### Calculated band gap and maximum atomic spin moment of crystals that contain chlorine

For 8 crystals that contain chlorine, the band gap and maximum atomic spin moment were calculated with HSE06 in the unnamed code and are given in the table. All calculations use structures relaxed earlier with PBE. The mean atomic mass column follows directly from each formula.

\begin{tabular}{lrrr}
\hline
crystal & band gap (eV) & max. spin moment of an atom (μB) & mean atomic mass (u) \\
\hline
NaLi5MnCl8 (Immm) & 5.5 & 4.49 & 26.42 \\
Li6MnCl8 (Fm-3m) & 5.5 & 4.48 & 25.35 \\
Na6MnCl8 (Fm-3m) & 5.2 & 4.53 & 31.77 \\
Cs2CoNiCl6 (P-3m1) & 4.2 & 2.68 & 59.61 \\
CsNiCl3 (P6\_3/mmc) & 4.2 & 1.69 & 59.59 \\
RbNiCl3 (P6\_3/mmc) & 4.2 & 1.68 & 50.10 \\
Y2Mn2N3Cl3 (P-6m2) & 0.0 & 4.08 & 43.61 \\
Mn2In2N3Cl3 (P-6m2) & 0.0 & 3.94 & 48.79 \\
\hline
\end{tabular}

As a rule, a larger maximum atomic spin moment goes with a lower mean atomic mass, though not in every case. Na6MnCl8 and Li6MnCl8 do not fit. The maximum atomic spin moment is larger for Na6MnCl8 (4.53 μB against 4.48 μB), while the mean atomic mass of Na6MnCl8 is higher (31.77 u against 25.35 u).

The largest maximum atomic spin moment in the table belongs to Na6MnCl8 (4.53 μB), the smallest to RbNiCl3 (1.68 μB). Averaged over the 3 crystals that contain nickel, the maximum atomic spin moment is 2.02 μB. For the remaining crystals it is 4.30 μB.